### Formation energies of crystals of space group Fd-3m

For 13 crystals of space group Fd-3m, formation energies were computed at the PBE level with VASP 6.6.1, as listed below. The column of mean atomic mass was taken from the formulas, not computed.

| crystal | mean atomic mass (u) | formation energy (eV/atom) |
|---|---|---|
| InTl | 159.6 | 0.023 |
| Ge3Sb4 | 100.7 | 0.296 |
| Sn3As4 | 93.7 | 0.128 |
| Si3Sb4 | 81.6 | 0.370 |
| Co6NiAg6Si2 | 74.4 | 0.365 |
| HfNbC2 | 73.9 | −0.837 |
| Co6Mo6B | 72.3 | −0.063 |
| Mn2Mo4B | 72.1 | −0.009 |
| Nb3Al2NiC | 57.6 | −0.569 |
| FeCo | 57.4 | 0.060 |
| Mn3Ni2Si | 51.7 | −0.180 |
| FeCoSi4 | 37.9 | −0.369 |
| Sc2Ti2O7 | 27.1 | −3.192 |

As a rule, the entries with higher formation energies also show higher mean atomic masses. Co6NiAg6Si2 and InTl go against this: Co6NiAg6Si2 has the higher formation energy (0.365 eV/atom against 0.023 eV/atom), yet its mean atomic mass is lower, 74.4 u against 159.6 u. Likewise, FeCo has a higher formation energy than HfNbC2, with 0.060 eV/atom against −0.837 eV/atom, but a lower mean atomic mass, with 57.4 u against 73.9 u. The formation energy is highest for Si3Sb4 at 0.370 eV/atom and lowest for Sc2Ti2O7 at −3.192 eV/atom.